Entries: 16 crystals of space group Pm-3m that contain lead. Columns: lattice parameter a and Young's modulus, as calculated with PET-OMAD-S in UPET 0.3.1.

```
crystal	a (Å)	Young's modulus (GPa)
Sr3PbTe4	6.57	50
SrPb3Te4	6.49	48
Ba3PbSe4	6.46	53
Pb4Te3Se	6.37	54
Sr3PbSe4	6.18	64
Sn3PbSe4	5.99	57
BaPb3F8	5.97	54
Sr3PbS4	5.96	76
SrPb3S4	5.92	70
CaPb3S4	5.85	72
HgPb3F8	5.80	48
YPb3S4	5.80	56
Cd3PbSe4	5.76	73
Ge3PbSe4	5.73	74
Sc3PbS4	5.37	99
Sc3AlPb	5.06	78
```

In most cases a higher Young's modulus comes with a smaller lattice parameter a. The comparison between Sr3PbSe4 and HgPb3F8 breaks the pattern. The Young's modulus is 64 GPa for Sr3PbSe4 and 48 GPa for HgPb3F8, but the lattice parameter a of Sr3PbSe4, 6.18 Å, is larger than the 5.80 Å found for HgPb3F8.